Table of shear modulus, elastic constant C33 and effective hole mass for crystals that contain sulfur

The table contains 13 crystals that contain sulfur together with their shear modulus, elastic constant C33 and effective hole mass, which were calculated with LDA in CP2K 2026.2.

| crystal | structure | shear modulus (GPa) | C33 (GPa) | hole mass (mₑ) |
|---|---|---|---|---|
| AlInS3 | P6_3/mmc | 34.59 | 173 | 0.73 |
| GaCuS2 | P6_3/mmc | 21.06 | 316 | 0.57 |
| GaCd2AgS4 | I-42m | 20.41 | 85 | 0.32 |
| SiGeS4 | P-4m2 | 21.77 | 35 | 1.01 |
| Ga2SeS | P-6m2 | 20.66 | 35 | 0.28 |
| SiSeS | P3m1 | 31.31 | 33 | 0.51 |
| In2SeS | P-3m1 | 16.25 | 40 | 0.14 |
| GaInSeS | P6_3mc | 18.66 | 40 | 0.22 |
| Mo2TeSeS2 | R3m | 40.20 | 60 | 0.82 |
| MoSeS | R3m | 41.98 | 55 | 0.73 |
| CdS | wurtzite | 17.96 | 102 | 0.28 |
| Al4TeSeS2 | P3m1 | 19.91 | 35 | 0.30 |
| Zn3Cd2Se2S3 | R3m | 25.22 | 131 | 0.33 |

Crystals with a higher shear modulus tended to have a larger effective hole mass as well. An exception to this was AlInS3: its shear modulus (34.59 GPa) was higher than that of SiGeS4 (21.77 GPa), but its effective hole mass (0.73 mₑ) was smaller than that of SiGeS4 (1.01 mₑ). Zn3Cd2Se2S3 and GaCuS2 likewise went against the tendency. In our results Zn3Cd2Se2S3 showed the higher shear modulus (25.22 GPa versus 21.06 GPa) together with a smaller effective hole mass (0.33 mₑ versus 0.57 mₑ). SiGeS4 had the largest effective hole mass of all the crystals, 1.01 mₑ, whereas the effective hole mass of In2SeS was the smallest, 0.14 mₑ.